# Calculated surface energy and work function of films that contain aluminium

The surface energy and work function of the 10 films that contain aluminium in the following table are calculated values, obtained with PBEsol as implemented in Quantum ESPRESSO 7.5.

| crystal | crystal structure | film | surface energy (J/m²) | work function (eV) |
|---|---|---|---|---|
| AlIr(110) | CsCl type | 6.3 Å | 2.2 | 5.105 |
| Al4Ni3(110) | C2/m | 7.2 Å | 1.7 | 4.158 |
| Al4CuPt(11-20) | R-3m | 4.1 Å | 1.5 | 4.587 |
| ZrAlMoN3(110) | I4mm | 6.5 Å | 1.4 | 3.135 |
| Al6CoCu2Ag(11-20) | P3m1 | 4.1 Å | 1.4 | 4.573 |
| Ti2Al2CN(010) | Imm2 | 6.2 Å | 1.4 | 3.852 |
| Y2AlSi2Sn(010) | C2/m | 4.2 Å | 1.1 | 3.347 |
| AlNi2AuSb2(11-20) | R3m | 6.2 Å | 1.1 | 4.696 |
| Al3Rh(111) | Cu3Au type | 4.4 Å | 1.0 | 4.748 |
| Al3Ag(111) | Cu3Au type | 7.0 Å | 0.7 | 4.195 |

The work function ranges from 3.135 eV for ZrAlMoN3(110) up to 5.105 eV for AlIr(110). The values give no clear sign that the work function depends on the surface energy here.